Calculated band gap, density and volume per atom of crystals that contain mercury

Listed below are the calculated band gap, density and volume per atom of 7 crystals that contain mercury. The calculations were done with HSE06 in the unnamed code. Unlike the other columns, the mean atomic mass does not come from the calculations but simply from the formula.

| crystal | structure | band gap (eV) | density (g/cm³) | volume per atom (Å³) | mean atomic mass (u) |
|---|---|---|---|---|---|
| AlHg2 | I4/mmm | 0.000 | 10.96 | 21.62 | 142.7 |
| AlCu5Hg2 | Fmmm | 0.000 | 10.68 | 14.50 | 93.2 |
| HgCdSe2 | Cm | 0.641 | 6.68 | 29.26 | 117.7 |
| CaHgO2 | R-3m | 3.897 | 6.48 | 17.47 | 68.2 |
| CuAgHgSnSe4 | I-4 | 0.347 | 6.32 | 26.51 | 100.8 |
| MgZn2Hg2Te5 | I-4m2 | 1.118 | 6.11 | 32.44 | 119.4 |
| Cu2HgSiS4 | I-42m | 1.651 | 5.15 | 19.51 | 60.5 |

Looking down the table, one sees that the density mostly runs opposite to the band gap: crystals with a larger band gap usually have a lower density. A comparison of CaHgO2 with MgZn2Hg2Te5 runs against this tendency: CaHgO2 has a larger band gap (3.897 eV against 1.118 eV), and yet its density, 6.48 g/cm³, is higher than the 6.11 g/cm³ of MgZn2Hg2Te5.